# Volume per atom and band gap for a set of crystals that contain zinc

Below are volume per atom and band gap of 9 crystals that contain zinc. They come from vdW-DF-C09 calculations run in SIESTA 5.4.2. No calculation was needed for the mean atomic mass. The formula gives it.

```
crystal,structure,volume per atom (Å³),mean atomic mass (u),band gap (eV)
Zn2CdTe3,I-4m2,31.0,104.33,0.932
Zn7Ag,P-6m2,13.7,70.69,0.000
MgZn5Te3S3,P31m,24.1,69.18,0.304
Zn2SeS,R3m,20.7,60.45,1.594
Zn5SeS4,R3m,20.4,53.41,1.676
Zn2CdSnO4,Pm,13.5,53.23,1.271
CaZnCdS3,P3m1,24.8,52.34,1.618
Sr2ZnWO6,P2_1/c,12.4,52.05,3.006
Mg3ZnO4,C2/m,9.6,25.29,3.214
```

Crystals with a larger band gap mostly have a lower mean atomic mass. One exception involves Zn2CdTe3 and Zn7Ag. Of the two, Zn2CdTe3 has the larger band gap, 0.932 eV to 0.000 eV. Its mean atomic mass, at 104.33 u, is higher than the 70.69 u of Zn7Ag. For the band gap, Zn7Ag marks the low end of the table and Mg3ZnO4 the high end.